Densities of states near the Fermi level of crystals that contain germanium

The following table gives the densities of states near the Fermi level of 13 crystals that contain germanium. The values are results of LDA calculations carried out in Quantum ESPRESSO 7.5. No relaxation was performed at this stage. The structures had already been relaxed with PBE. The mean atomic mass is fixed by the composition and is not an outcome of the calculations.

```
crystal      structure  mean atomic mass (u)  DOS within 0.2 eV of the Fermi level (states/eV per atom)
Si3Ge2C           P3m1                    40                                                      0.124
Ge7Sn3             R3m                    86                                                      0.126
Co3PdGe4            Pm                    72                                                      0.467
Ni3Pt3Si2Ge        P-6                    99                                                      0.260
SiGe2Sn           P3m1                    73                                                      0.100
Pd2Ge         P6_3/mmc                    95                                                      0.578
Ni2SiGe         Pmc2_1                    55                                                      0.304
Pt2SiGe           Pmma                   123                                                      0.186
Ge2Pb3C           P3m1                   130                                                      0.284
PdPt3Ge4            Pm                   123                                                      0.278
HfTi3Si2Ge2         Pm                    65                                                      0.300
Hf3Ge            Pm-3n                   152                                                      1.200
Ni3PdGe4            Pm                    72                                                      0.326
```

Whether the density of states near the Fermi level is high or low tells little about the mean atomic mass of these crystals. No crystal in the table exceeds Hf3Ge in density of states near the Fermi level (1.200 states/eV per atom), and none falls below SiGe2Sn (0.100 states/eV per atom). Dividing the table by whether the crystals contain silicon gives a mean density of states near the Fermi level of 0.212 states/eV per atom for the 6 that do and 0.466 states/eV per atom for those that do not.